A table of density and mean nearest-neighbour distance for crystals that contain selenium

Collected here are 9 crystals that contain selenium together with their density and mean nearest-neighbour distance, as calculated in CP2K 2026.2 with LDA.

```
crystal	structure	density (g/cm³)	mean nearest-neighbour distance (Å)
CuSe	zinc blende	6.078	2.330
Mg2HgSeS2	P3m1	4.464	2.483
ZnSe2	P6_3/mmc	6.293	2.560
Sc2TeSeS	R3m	4.586	2.608
Ga2Sb2Te3Se3	Cm	6.236	2.635
SbAsTeSe2	R3m	6.361	2.771
Sn3PbSe4	Pm-3m	7.044	2.959
Bi2Sb2Te3Se3	R3m	7.262	2.965
Sn2Pb2TeSeS2	P4/mmm	7.234	2.976
```

The density and the mean nearest-neighbour distance largely go together: a higher density usually comes with a larger mean nearest-neighbour distance. CuSe and Mg2HgSeS2 provide a counterexample. The density of CuSe is higher (6.078 g/cm³ against 4.464 g/cm³), but the mean nearest-neighbour distance of CuSe is smaller (2.330 Å against 2.483 Å). If we separate the 3 crystals that contain sulfur from the rest, their mean density is 5.428 g/cm³, compared with 6.546 g/cm³ for the rest.